We calculated the width of the top valence band, shortest interatomic distance, density and band gap of 8 crystals that contain selenium with r2SCAN+rVV10, running the calculations in the unnamed code. The table gathers the results.

```
crystal	structure	top valence band width (eV)	shortest distance (Å)	density (g/cm³)	band gap (eV)
WSe2	2H-MoS2 type	1.6	2.53	9.16	1.12
Bi2Te2Se	R-3m	1.4	3.04	7.57	0.51
Bi2Se3	tetradymite	1.2	2.85	7.49	0.60
MoSe2	2H-MoS2 type	1.4	2.53	6.80	0.98
SnSe	GeS type	1.5	2.76	6.03	0.89
InSe	P6_3/mmc	1.8	2.64	5.44	0.85
GeSe	GeS type	1.7	2.56	5.32	1.03
GaSe	P6_3/mmc	2.3	2.43	5.02	1.47
```

A crystal with a larger band gap will, more often than not, have a smaller shortest interatomic distance. SnSe and InSe run against this tendency. SnSe has the larger band gap of the two (0.89 eV and 0.85 eV), while its shortest interatomic distance is larger (2.76 Å and 2.64 Å). Of all the crystals listed, Bi2Te2Se has the largest shortest interatomic distance and GaSe the smallest shortest interatomic distance, with 3.04 Å and 2.43 Å.